Calculated formation energy, volume per atom and density for crystals of space group I4/mmm

We consider 12 crystals of space group I4/mmm. Their formation energy, volume per atom and density were computed in UPET at the PET-OMat-S level and are listed below.

| crystal | formation energy (eV/atom) | volume per atom (Å³) | density (g/cm³) |
|---|---|---|---|
| Se3S5 | 0.4426 | 19.34 | 4.264 |
| ZrTi2 | 0.0837 | 19.16 | 5.400 |
| BaMg4 | 0.0004 | 31.94 | 2.438 |
| LaMn4Zn8 | -0.0532 | 15.01 | 7.503 |
| Ti2Ag | -0.0798 | 17.31 | 6.510 |
| Ni8Cu2Ag2Sn3Sb | -0.0863 | 14.02 | 9.548 |
| Cu2Pt | -0.1157 | 13.12 | 13.590 |
| AlGaFe4Co6 | -0.1860 | 11.64 | 8.010 |
| AlSe | -0.5439 | 20.39 | 4.314 |
| ThMn2Si2 | -0.6440 | 16.60 | 7.962 |
| Hf2Nb2PC2N | -0.7773 | 13.19 | 9.631 |
| Sr2As | -0.8625 | 33.59 | 4.123 |

Among these crystals, the volume per atom of Sr2As is largest, namely 33.59 Å³. That of AlGaFe4Co6 is smallest, namely 11.64 Å³. On the whole, the density is lower where the volume per atom is larger. This is a tendency, not a law. Compare Hf2Nb2PC2N and AlGaFe4Co6. The volume per atom of Hf2Nb2PC2N is larger, at 13.19 Å³ against 11.64 Å³. Yet its density is higher: 9.631 g/cm³ against 8.010 g/cm³. The atoms of Hf2Nb2PC2N take up more room than those of AlGaFe4Co6. Even so, Hf2Nb2PC2N is denser. Its atoms are heavier on average, with 76.47 u against 56.14 u. This fully accounts for the difference.